Table of volume per atom and density for crystals that contain selenium

The volume per atom and density of 15 crystals that contain selenium were obtained from PBEsol+D3(BJ) calculations run in GPAW, and the results are tabulated here.

| crystal | structure | volume per atom (Å³) | density (g/cm³) |
|---|---|---|---|
| PtTeSe | P3m1 | 20.74 | 10.7 |
| PtSe2 | CdI2 type | 18.75 | 10.4 |
| WSeS | P-3m1 | 17.56 | 9.3 |
| MoSe2 | P6_3/mmc | 18.54 | 7.6 |
| TiSe | NiAs type | 15.83 | 6.7 |
| SnSe | rock salt | 25.23 | 6.5 |
| ZrSe2 | CdI2 type | 22.57 | 6.1 |
| CdSe | wurtzite | 27.18 | 5.8 |
| SnSeS | P3m1 | 22.42 | 5.7 |
| ZnSe | zinc blende | 21.61 | 5.5 |
| Cd2SeS | P3m1 | 25.50 | 5.5 |
| TiSe | P4/nmm | 19.52 | 5.4 |
| Zn2SeS | P-4m2 | 20.14 | 5.0 |
| MgSe | rock salt | 19.41 | 4.4 |
| Li2Se | antifluorite | 16.54 | 3.1 |

- The highest density in the table, 10.7 g/cm³, was found for PtTeSe. The lowest, 3.1 g/cm³, was found for Li2Se.
- Within this table, no clear connection was found between the density of a crystal and its volume per atom.
- The density of each crystal followed from its mean atomic mass (in u) over its volume per atom (in Å³), with a factor of 1.6605 converting the result to g/cm³.
- Similar densities did not mean similar volumes per atom. Cd2SeS and TiSe (P4/nmm) had densities of 5.5 g/cm³ and 5.4 g/cm³ but volumes per atom of 25.50 Å³ and 19.52 Å³.